Computed band gap on the k-point mesh and formation energy for crystals of space group Pnma

Listed below are the band gap on the k-point mesh and formation energy of 16 crystals of space group Pnma, as calculated with PBE+U in VASP. Zero stands for any gap under 0.1 eV.

\begin{tabular}{lrr}
\hline
crystal & gap on the k-point mesh (eV) & formation energy (eV/atom) \\
\hline
Eu3TlAs3 & 0.00 & -0.88 \\
GdMgCu5 & 0.00 & -0.19 \\
Tl2NiO4 & 0.00 & -0.86 \\
SmNiO3 & 0.00 & -2.47 \\
PrGdIn & 0.00 & -0.35 \\
EuGdReC2 & 0.00 & -0.08 \\
PrGdReB2 & 0.00 & -0.06 \\
EuGaIn4Au & 0.00 & -0.30 \\
MnCoAgO4 & 0.57 & -1.10 \\
MgCoSnO4 & 0.86 & -2.02 \\
PrCoO3 & 1.32 & -2.56 \\
BaVBO4 & 1.95 & -2.87 \\
MnPbCO4 & 2.23 & -1.86 \\
CdFeBO4 & 2.47 & -2.03 \\
CrBeCoO4 & 2.56 & -2.23 \\
Cs2VO3F & 3.76 & -2.56 \\
\hline
\end{tabular}

Sorting by formation energy brings out a trend: the band gap on the k-point mesh is mostly smaller where the formation energy is higher, even if not in every case. For MnCoAgO4 and SmNiO3 the tendency is reversed: formation energy -1.10 eV/atom against -2.47 eV/atom, band gap on the k-point mesh 0.57 eV against 0.00 eV, so MnCoAgO4 has the higher formation energy but the larger band gap on the k-point mesh. Averaged over the 10 crystals that contain oxygen, the formation energy is -2.06 eV/atom, against -0.31 eV/atom for the rest.